# Values of formation energy, Poisson's ratio and shear modulus for a set of crystals of space group P4/mmm

Here we have 9 crystals of space group P4/mmm. For each one the table gives the formation energy, Poisson's ratio and shear modulus. These are calculated values, from MACE-MPA-0 runs in MACE 0.3.16.

```
crystal	formation energy (eV/atom)	Poisson's ratio	shear modulus (GPa)
Li5ZrAs2N	-0.76	0.238	40.8
CsGeI2Br	-1.07	0.261	11.5
BaCaSn2O6	-2.28	0.262	80.1
Ba2NbAsO6	-2.51	0.269	62.8
Ba2NbSbO6	-2.54	0.276	55.3
Ba2NbBiO6	-2.47	0.297	49.6
CrMoC2	0.17	0.340	116.0
Ba2Zr3SnO9	-3.06	0.341	55.4
Zn2AgAu	-0.14	0.407	18.9
```

Which crystal has the highest Poisson's ratio? It is Zn2AgAu, at 0.407. The lowest belongs to Li5ZrAs2N, at 0.238. In this table, knowing the shear modulus of a crystal tells you little about its Poisson's ratio. The two are not clearly linked. Take the series Ba2NbAsO6 0.269, Ba2NbSbO6 0.276, Ba2NbBiO6 0.297. One element is swapped for the next one down its group. Each swap raises the Poisson's ratio.